Computed mean nearest-neighbour distance and surface energy for a set of films that contain aluminium

For each of 17 films that contain aluminium, the mean nearest-neighbour distance and surface energy given in the table were obtained from PET-OMAD-S calculations carried out with UPET.

| crystal | crystal structure | film | mean nearest-neighbour distance (Å) | surface energy (J/m²) |
|---|---|---|---|---|
| LiAlS2(11-20) | R3m | 7.6 Å | 2.22 | 0.4 |
| AlInBiAs(11-20) | R3m | 15.6 Å | 2.57 | 0.4 |
| AlGa2SbAs2(100) | I-4m2 | 8.4 Å | 2.48 | 0.6 |
| Al6Sb3AsP2(010) | Cm | 18.6 Å | 2.45 | 0.6 |
| Al2Ga2InAs5(010) | Cm | 8.2 Å | 2.46 | 0.7 |
| Al3Sn(100) | I4/mmm | 10.6 Å | 2.93 | 0.7 |
| AlAs(110) | zinc blende | 16.1 Å | 2.45 | 0.8 |
| Al3Ga2(010) | Immm | 4.1 Å | 2.82 | 0.8 |
| Al2Au(111) | antifluorite | 3.5 Å | 2.51 | 0.9 |
| MgAl4(001) | C2/m | 6.2 Å | 2.87 | 1.2 |
| TaAlO4(110) | I4_1md | 6.9 Å | 1.87 | 1.3 |
| Y2AlSi2(100) | Immm | 10.2 Å | 2.66 | 1.4 |
| Al4CuPt(100) | I422 | 12.2 Å | 2.52 | 1.5 |
| AlN(001) | rock salt | 10.1 Å | 2.01 | 1.5 |
| TiAl(11-20) | WC type | 7.2 Å | 2.73 | 1.7 |
| Zr2AlC(10-10) | P6_3/mmc | 8.5 Å | 2.37 | 2.1 |
| LiAlO2(11-20) | R-3m | 11.2 Å | 1.90 | 2.2 |

No consistent tendency in the mean nearest-neighbour distance can be read from the surface energy for this set of crystals. The largest mean nearest-neighbour distance in the table belongs to Al3Sn(100), with 2.93 Å. At the other end of the range lies TaAlO4(110), with 1.87 Å.